### Crystals of three elements: density, elastic constant C11 and mean nearest-neighbour distance

The table below covers 16 crystals of three elements and gives the density, elastic constant C11 and mean nearest-neighbour distance of each. HSE06 calculations in VASP supply every value.

| crystal | structure | density (g/cm³) | C11 (GPa) | mean nearest-neighbour distance (Å) |
|---|---|---|---|---|
| LaAlO3 | R-3c | 6.556 | 346.3 | 2.02 |
| TaIrSi | half-Heusler | 12.976 | 337.6 | 2.55 |
| NbRuP | half-Heusler | 7.729 | 312.3 | 2.50 |
| TaIrSn | half-Heusler | 13.881 | 312.3 | 2.67 |
| B2SbAs | P-4m2 | 5.783 | 286.0 | 2.16 |
| NbRuBi | half-Heusler | 11.065 | 272.9 | 2.70 |
| YBiO3 | P-3m1 | 8.007 | 219.8 | 2.32 |
| MgSiP2 | I-42d | 2.290 | 131.6 | 2.32 |
| ZrSiSe4 | I4_1/amd | 4.872 | 116.5 | 2.35 |
| CdGeP2 | I-42d | 4.566 | 114.3 | 2.39 |
| MgSiAs2 | I-42d | 3.599 | 107.6 | 2.42 |
| CsZnAs | P-6m2 | 4.882 | 88.0 | 2.92 |
| AlCuTe2 | I-42d | 5.181 | 73.7 | 2.61 |
| AlAgTe2 | I-42d | 5.260 | 61.6 | 2.67 |
| Rb2PtCl6 | Fm-3m | 3.696 | 18.9 | 2.60 |
| Cs2PtCl6 | Fm-3m | 3.880 | 15.8 | 2.63 |

At 346.3 GPa, the elastic constant C11 of LaAlO3 is the highest in the table. Cs2PtCl6 sits at the other end with 15.8 GPa. Crystals with a higher density mostly have a higher elastic constant C11 as well. Compare AlAgTe2 with MgSiP2: AlAgTe2 has a higher density (5.260 g/cm³ against 2.290 g/cm³), and still its elastic constant C11 is lower (61.6 GPa against 131.6 GPa). The tendency likewise fails for NbRuBi and LaAlO3. With 11.065 g/cm³, the density of NbRuBi is higher than the 6.556 g/cm³ of LaAlO3, while the elastic constant C11 of NbRuBi is lower, at 272.9 GPa against 346.3 GPa.